Here are 11 crystals that contain cadmium with their density, isotopically pure lattice thermal conductivity at 300 K and volume per atom. The values come from PET-MAD-S 1.6+D3(BJ) calculations run in UPET 0.3.1.

\begin{tabular}{lrrr}
\hline
crystal & density (g/cm³) & lattice thermal conductivity at 300 K, single isotopes (W/(m K)) & volume per atom (Å³) \\
\hline
Zn2CdS3 (Imm2) & 4.48 & 12.0 & 20.982 \\
CdS (wurtzite) & 4.80 & 11.8 & 24.970 \\
CdI2 (R-3m) & 5.70 & 1.2 & 35.554 \\
MgCdSe2 (P3m1) & 4.52 & 8.2 & 27.080 \\
MgCdS2 (P3m1) & 3.53 & 13.6 & 23.640 \\
Zn2CdSe3 (Imm2) & 5.50 & 8.3 & 24.157 \\
Cd4HgTe3Se2 (R3m) & 6.15 & 1.1 & 32.143 \\
Zn2CdHgTe4 (R3m) & 6.34 & 2.1 & 31.235 \\
CdZnS2 (P-4m2) & 4.58 & 14.3 & 21.948 \\
CdSe (zinc blende) & 5.60 & 9.0 & 28.371 \\
Zn2CdO3 (Imm2) & 6.22 & 17.4 & 12.948 \\
\hline
\end{tabular}

There is a general tendency for the volume per atom to be smaller where the isotopically pure lattice thermal conductivity at 300 K is higher, with some exceptions. CdS doesn't fit that tendency. Its isotopically pure lattice thermal conductivity at 300 K is higher than that of Zn2CdSe3 (11.8 W/(m K) against 8.3 W/(m K)), yet its volume per atom is larger (24.970 Å³ against 24.157 Å³). Down one group of the periodic table, Zn2CdO3 17.4 W/(m K), Zn2CdS3 12.0 W/(m K), Zn2CdSe3 8.3 W/(m K), the isotopically pure lattice thermal conductivity at 300 K drops at each step.